Below are mean nearest-neighbour distance, density and band gap of 9 crystals that contain sulfur. All values were calculated with PBEsol in VASP 6.6.1.

```
crystal             mean nearest-neighbour distance (Å)  density (g/cm³)  band gap (eV)
Ca2AgAu3Si2S8 (P2)                                 2.28              5.2           0.73
ScAlCuAgS4 (I-4)                                   2.32              3.8           1.54
Mg4Hg2SeS5 (P3m1)                                  2.48              4.2           0.38
HfPtTe2S2 (Cm)                                     2.50              8.1           0.00
CdPbS2 (P-4m2)                                     2.62              5.4           1.04
La3YS4 (Pm-3m)                                     2.86              5.6           0.00
RbGdS2 (R-3m)                                      2.90              4.7           1.81
SnPb4S5 (R-3m)                                     2.93              7.3           0.00
Sn6Te2Se3S (C2/m)                                  2.96              6.2           0.00
```

Band gap tends to be smaller where density is higher. One exception: the density of CdPbS2 is higher than that of Mg4Hg2SeS5, 5.4 g/cm³ against 4.2 g/cm³, yet its band gap, 1.04 eV, is larger than 0.38 eV.